I calculated the electron mean free path at 300 K and density of states near the Fermi level of 9 crystals of space group Pmm2 with r2SCAN in the unnamed code, and the results are in the table below.

```
crystal    electron mean free path at 300 K (nm)  DOS within 0.2 eV of the Fermi level (states/eV per atom)
TiNbN2                                         3                                                      0.587
HfTi2TaN4                                      4                                                      0.418
TaWMo2As4                                      6                                                      0.491
Ta2WMoP4                                       7                                                      0.368
Nb3MoN4                                        8                                                      0.240
InAu3                                          8                                                      0.265
Nb3VN4                                        12                                                      0.229
Ni2SiGe                                       14                                                      0.278
AgAu3                                         26                                                      0.298
```

Of all the crystals here, TiNbN2 has the highest density of states near the Fermi level (0.587 states/eV per atom), while Nb3VN4 has the lowest (0.229 states/eV per atom). The electron mean free path at 300 K and the density of states near the Fermi level mostly move in opposite directions here: when the electron mean free path at 300 K is longer, the density of states near the Fermi level tends to be lower.

AgAu3 and Nb3MoN4 go against this. The electron mean free path at 300 K of AgAu3 is longer (26 nm against 8 nm), but its density of states near the Fermi level is higher than that of Nb3MoN4 (0.298 states/eV per atom against 0.240 states/eV per atom). If you separate the 3 crystals that contain tantalum from the others, the mean density of states near the Fermi level comes to 0.426 states/eV per atom for them and 0.316 states/eV per atom for the rest.